## Calculated gap between filled and empty levels and maximum atomic spin moment for point defects in crystals that contain sulfur

The table below lists the gap between filled and empty levels and maximum atomic spin moment of 9 point defects in crystals that contain sulfur, which I calculated with HSE06 in the unnamed plane-wave code.

```
crystal    crystal structure                      defect  gap between filled and empty levels (eV)  max. spin moment of an atom (μB)
CuInS2                 I-42d  Cr-doped, cell of 40 atoms                                      0.52                              4.04
Cu2ZnSnS4              I-42m  Fe-doped, cell of 32 atoms                                      1.28                              3.52
ZnS              zinc blende                    12.5% Rh                                      1.43                              1.88
Cu2SiS3                   Cc                       25% V                                      0.86                              1.19
Mg2AlAgS4              I-42m  Cu-doped, cell of 40 atoms                                      1.14                              0.54
CuCSN                    R3m                    6.25% Cd                                      1.16                              0.21
ZnCu2SiS4             Pmn2_1  Sb-doped, cell of 32 atoms                                      0.67                              0.16
AgCSN                   Pnnm  Sb-doped, cell of 64 atoms                                      0.91                              0.13
GeS2                   I-42d  Br-doped, cell of 48 atoms                                      0.93                              0.12
```

Of all entries, ZnS with 12.5% Rh comes out with the largest gap between filled and empty levels (1.43 eV). The smallest gap between filled and empty levels is that of Cr-doped CuInS2, at 0.52 eV. The maximum atomic spin moment and the gap between filled and empty levels do not appear to be related in any clear way here.